Below, 9 single layers that contain selenium are compared by their effective hole mass, mean nearest-neighbour distance, effective electron mass and energy above the bulk, each calculated with rev-vdW-DF2 as implemented in VASP.

```
crystal      hole mass (mₑ)  mean nearest-neighbour distance (Å)  electron mass (mₑ)  energy above the bulk (J/m²)
In4Te2SeS              0.21                                2.719                0.19                           0.3
AgBiP2Se6              0.94                                2.347                0.19                           0.3
Hf2Se3S                0.19                                2.605                0.33                           0.3
HfSe2                  0.17                                2.674                0.32                           0.3
Mo2SeS3                0.62                                2.427                0.53                           0.4
Ge3SnSe4               0.20                                2.581                0.18                           0.4
Ge2Sn2TeSe3            0.16                                2.706                0.15                           0.5
Ge5Sn3Se4S4            0.31                                2.532                0.22                           0.5
Sb4Se3S3               0.34                                2.581                0.19                           0.5
```

- In this set the effective hole mass and the mean nearest-neighbour distance pull in opposite directions: where the effective hole mass is larger, the mean nearest-neighbour distance is mostly smaller.
- In4Te2SeS does not fit this tendency: its effective hole mass is larger than that of Hf2Se3S (0.21 mₑ against 0.19 mₑ), yet its mean nearest-neighbour distance is larger (2.719 Å against 2.605 Å).
- Of all entries, In4Te2SeS shows the largest mean nearest-neighbour distance, 2.719 Å, and AgBiP2Se6 the smallest, 2.347 Å.